# Point defects in crystals that contain titanium: change in volume per atom and distance to the site's neighbours

The following values of change in volume per atom and distance to the site's neighbours were obtained by calculation for 15 point defects in crystals that contain titanium. All calculations used PET-MAD-S 1.6 as implemented in UPET.

| crystal | crystal structure | defect | change in volume (%) | mean distance to neighbours (Å) |
|---|---|---|---|---|
| Ti2PBr | P-6m2 | 25% S | −4.0 | 2.6054 |
| HfTi2CN2 | P3m1 | W-doped, cell of 24 atoms | −1.5 | 2.2146 |
| Hf3TiC4 | C2/m | Nb-doped, cell of 32 atoms | −0.8 | 2.2643 |
| TiAu | P4/nmm | Pt-doped, cell of 32 atoms | −0.3 | 2.9809 |
| Ti2C | R-3m | F-doped, cell of 36 atoms | −0.2 | 2.2201 |
| TiTaAl4 | Imma | Ge-doped, cell of 24 atoms | −0.2 | 2.7996 |
| Ti4CN3 | Pmmm | 8.33% O | 0.1 | 2.2176 |
| Ti6CN5 | C2/m | 20% O | 0.2 | 2.1947 |
| TiSi2 | Fddd | Ge-doped, cell of 36 atoms | 0.6 | 2.6840 |
| TiTaAl6 | Cmmm | Cd-doped, +1.5% biaxial strain in the (001) plane, cell of 32 atoms | 0.7 | 2.8612 |
| TiSiO4 | Cmmm | 12.5% Al | 1.1 | 1.8991 |
| Ti8C5 | R-3m | Hf-doped, cell of 26 atoms | 1.2 | 2.2093 |
| TiTaNb2N4 | P3m1 | Sb-doped, cell of 32 atoms | 2.3 | 2.3309 |
| TiTa2NbC4 | Cmmm | 12.5% Ge | 7.9 | 2.4302 |
| Ti3IrSi4 | Pm | 12.5% Bi | 8.8 | 2.9250 |

The change in volume per atom ranges from −4.0 % for Ti2PBr with 25% S to 8.8 % for Ti3IrSi4 with 12.5% Bi. No clear connection between the change in volume per atom and the distance to the site's neighbours is apparent in these data. A mean change in volume per atom of 3.5 % is found for the 3 crystals that contain silicon, and one of 0.5 % for the others.